### Calculated surface energy and mean nearest-neighbour distance for films with (101) faces

For 7 films with (101) faces, the surface energy and mean nearest-neighbour distance were calculated at the SevenNet-0 level in SevenNet. The results are tabulated below.

| crystal | crystal structure | film | surface energy (J/m²) | mean nearest-neighbour distance (Å) |
|---|---|---|---|---|
| Hf2Ge(101) | I4/mcm | 10.2 Å | 1.8 | 2.7632 |
| TlCu2Te2(101) | I4/mmm | 11.7 Å | 0.1 | 2.7246 |
| Cu2HgI4(101) | I-42m | 5.6 Å | 0.1 | 2.5701 |
| BaNi2As2(101) | I4/mmm | 11.6 Å | 0.5 | 2.5096 |
| FeNi(101) | P4/mmm | 4.1 Å | 1.7 | 2.4152 |
| CuO(101) | P4_2/mmc | 7.6 Å | 0.6 | 1.8806 |
| SiO2(101) | rutile | 6.8 Å | 1.6 | 1.6535 |

Sorting the entries by mean nearest-neighbour distance did not bring any order into the surface energy. The mean nearest-neighbour distance of Hf2Ge(101) (2.7632 Å) was close to that of TlCu2Te2(101) (2.7246 Å), while the surface energy differed markedly, at 1.8 J/m² and 0.1 J/m². The mean surface energy was 0.3 J/m² among the 3 crystals that contain copper and 1.4 J/m² among the rest.